Crystals of two elements: mean nearest-neighbour distance and density of states near the Fermi level

The table holds mean nearest-neighbour distance and density of states near the Fermi level for 9 crystals of two elements. The values come from RPBE calculations run in SIESTA.

```
crystal,structure,mean nearest-neighbour distance (Å),DOS within 0.2 eV of the Fermi level (states/eV per atom)
TiC,P6_3mc,2.06,0.12
NbO2,I4_1/amd,2.03,0.27
Al2Cu,P-3m1,2.61,0.28
IrSi,Pnma,2.43,0.44
SiGe2,fluorite,2.73,0.54
Nb2Se5,I4/mmm,2.49,0.56
Al3Mo,I4/mmm,2.70,0.79
Zr2Zn,I4/mmm,2.96,1.09
Ti3Pb,P6_3/mmc,2.94,1.26
```

The highest density of states near the Fermi level in the table belongs to Ti3Pb (1.26 states/eV per atom), the lowest to TiC (0.12 states/eV per atom). The tendency is clear but not strict: a higher density of states near the Fermi level usually means a larger mean nearest-neighbour distance. The tendency fails for NbO2 and TiC. Although NbO2 has the higher density of states near the Fermi level (0.27 states/eV per atom against 0.12 states/eV per atom), its mean nearest-neighbour distance is smaller (2.03 Å against 2.06 Å).